Calculated density and mean nearest-neighbour distance of crystals that contain calcium

For 18 crystals that contain calcium, the density and mean nearest-neighbour distance were calculated with PET-OMat-S, using UPET, and are collected in the table. The mean atomic mass was obtained from the formula, not from the calculations.

```
crystal        structure  mean atomic mass (u)  density (g/cm³)  mean nearest-neighbour distance (Å)
Ca4HfN4              P-1                 43.87              4.3                                 2.23
CaSc2Si2O8         P-3c1                 24.17              2.7                                 1.75
CaPb              P4/mmm                123.64              6.8                                 3.45
CaGa2Sb2            R-3m                 84.61              4.9                                 2.74
CaAl2SiPb           P3m1                 65.87              4.4                                 2.68
RbCa4AsO3          P-6m2                 40.97              2.7                                 2.40
CaGa2C2             P2/m                 40.71              4.5                                 2.12
Sr2Ca2InBi          Pmm2                 96.53              4.2                                 3.34
CaMgAsI             Pmm2                 66.55              3.0                                 2.76
Ba3CaP2O          P4/mmm                 75.72              3.6                                 2.74
Ca2AuGe             Amm2                 87.44              5.8                                 3.01
Ca8SbAsP2I4          P-1                 67.93              3.6                                 3.01
CaGa3Si             I4mm                 55.47              4.5                                 2.67
CaMg9Co2          P6/mmm                 31.39              2.3                                 2.74
CaTiB4C4            P4/m                 17.92              3.2                                 1.73
CaBe2As2           P-3m1                 41.59              3.9                                 2.46
Ca2NiN2           I4/mmm                 33.37              3.6                                 2.04
CaIn2        cubic Laves                 89.91              5.3                                 3.28
```

Where the density is higher, the mean atomic mass is usually higher too. Not all crystals follow this pattern. For CaGa2C2, the density is 4.5 g/cm³ and thus higher than the 3.6 g/cm³ of Ba3CaP2O, while the mean atomic mass of CaGa2C2 (40.71 u) is lower than that of Ba3CaP2O (75.72 u). Density is mean atomic mass divided by volume per atom. For Ba3CaP2O, the volume per atom is 34.78 Å³, against 14.91 Å³ for CaGa2C2, and this difference outweighs the heavier atoms of Ba3CaP2O. Ba3CaP2O is therefore the less dense. Another exception is found for Ca4HfN4 and Ca8SbAsP2I4. Although Ca4HfN4 has the higher density (4.3 g/cm³ against 3.6 g/cm³), its mean atomic mass of 43.87 u is lower than that of Ca8SbAsP2I4 (67.93 u). A volume per atom of 31.74 Å³ is found for Ca8SbAsP2I4, against 17.06 Å³ for Ca4HfN4. Because density is mean atomic mass over volume per atom, this larger volume makes Ca8SbAsP2I4 the less dense of the two, even with its heavier atoms. The mean density is 3.0 g/cm³ for the 3 crystals that contain oxygen and 4.3 g/cm³ for all others.